## A table of Poisson's ratio, bulk modulus, longitudinal speed of sound and transverse speed of sound for crystals that contain silicon

In this example we computed the Poisson's ratio, bulk modulus, longitudinal speed of sound and transverse speed of sound of 12 crystals that contain silicon. Every calculation used PET-OMat-S and was run in UPET.

```
crystal,Poisson's ratio,bulk modulus (GPa),longitudinal speed of sound (km/s),transverse speed of sound (km/s)
ZrSi5N8 (R-3m),0.193,238.9,10.59,6.53
Pt3Si2 (Cmcm),0.343,202.9,4.61,2.25
CrSi2 (I4/mmm),0.177,196.4,9.07,5.68
ZrIrMo2Si4 (Pm),0.325,183.6,5.88,2.99
Co3SiGe (P3m1),0.348,175.4,5.86,2.83
TiPtSi (half-Heusler),0.310,163.1,5.42,2.84
HfTi7Si8 (Cm),0.239,145.3,7.30,4.28
Si2GeC (P-4m2),0.302,113.8,6.93,3.69
LaNdAl2Si2 (Imm2),0.230,80.3,5.57,3.30
Si7Ge3 (R3m),0.205,77.3,6.88,4.19
TaSi3Ge4 (P-43m),0.326,68.2,4.58,2.33
Tl2SiF6 (Fm-3m),0.382,20.0,2.18,0.95
```

As a rule, a higher Poisson's ratio went along with a lower transverse speed of sound in this table. The rule was a tendency, and it had exceptions. The trend breaks for ZrSi5N8 and CrSi2. Although the Poisson's ratio of ZrSi5N8 is higher (0.193, compared with 0.177 for CrSi2), the transverse speed of sound of ZrSi5N8 is higher (6.53 km/s, compared with 5.68 km/s).